# Effective electron mass, volume per atom and band gap for a set of crystals of space group Pnma

With LDA in VASP, the effective electron mass, volume per atom and band gap were calculated for 7 crystals of space group Pnma. The table collects the results. The mean atomic mass is not a result of the calculations. It follows directly from the chemical formula.

<table>
<tr><th>crystal</th><th>mean atomic mass (u)</th><th>electron mass (mₑ)</th><th>volume per atom (Å³)</th><th>band gap (eV)</th></tr>
<tr><td>BiSeI</td><td>138.3</td><td>0.24</td><td>30.59</td><td>1.353</td></tr>
<tr><td>BiSeBr</td><td>122.6</td><td>0.26</td><td>27.85</td><td>1.359</td></tr>
<tr><td>BiSeCl</td><td>107.8</td><td>0.29</td><td>26.18</td><td>1.480</td></tr>
<tr><td>SbSI</td><td>93.6</td><td>0.31</td><td>27.64</td><td>1.452</td></tr>
<tr><td>CaHfO3</td><td>53.3</td><td>0.79</td><td>12.16</td><td>4.462</td></tr>
<tr><td>CaGeO3</td><td>32.1</td><td>0.61</td><td>10.12</td><td>2.583</td></tr>
<tr><td>CaTiO3</td><td>27.2</td><td>0.70</td><td>10.74</td><td>2.397</td></tr>
</table>

Across the table, a larger effective electron mass is mostly found in crystals whose band gap is larger. For BiSeCl and SbSI the tendency is reversed: band gap 1.480 eV against 1.452 eV, effective electron mass 0.29 mₑ against 0.31 mₑ, so BiSeCl has the larger band gap but the smaller effective electron mass. Averaged over the 3 crystals that contain calcium, the effective electron mass is 0.70 mₑ, against 0.28 mₑ for the rest. At the top end of the effective electron mass range stands CaHfO3 with 0.79 mₑ. The bottom end is BiSeI with 0.24 mₑ. Along BiSeCl 0.29 mₑ, BiSeBr 0.26 mₑ, BiSeI 0.24 mₑ, where one element moves down its group of the periodic table, the effective electron mass goes down at every step.